## Crystals of space group Cmcm: calculated density of states near the Fermi level and formation energy

Using VASP at the PBEsol level, we calculated the density of states near the Fermi level and formation energy of 16 crystals of space group Cmcm. The results are tabulated below.

| crystal | DOS within 0.2 eV of the Fermi level (states/eV per atom) | formation energy (eV/atom) |
|---|---|---|
| CaSi | 0.464 | -0.584 |
| Hf3AlN | 0.485 | -1.058 |
| CoHSe2 | 0.379 | -0.164 |
| Ti3Sn | 0.932 | -0.358 |
| LaCrGe2 | 0.634 | -0.407 |
| Li2RuSb2 | 0.460 | -0.175 |
| AgAu2Sn | 0.297 | -0.087 |
| HfGe2 | 0.268 | -0.566 |
| YAlSi | 0.282 | -0.690 |
| ThCrSe3 | 0.547 | -1.148 |
| Mo3B | 0.662 | -0.210 |
| ScZnPd | 0.593 | -0.714 |
| Li2Ga | 0.237 | -0.308 |
| ScCu | 0.835 | -0.232 |
| AlRhRu | 1.072 | -0.220 |
| CaRuO3 | 0.670 | -1.928 |

The density of states near the Fermi level does not appear to follow the formation energy in any consistent way here. In terms of density of states near the Fermi level, the extremes are AlRhRu (1.072 states/eV per atom) and Li2Ga (0.237 states/eV per atom). The 3 crystals that contain ruthenium have a mean density of states near the Fermi level of 0.734 states/eV per atom, compared with 0.509 states/eV per atom for the rest.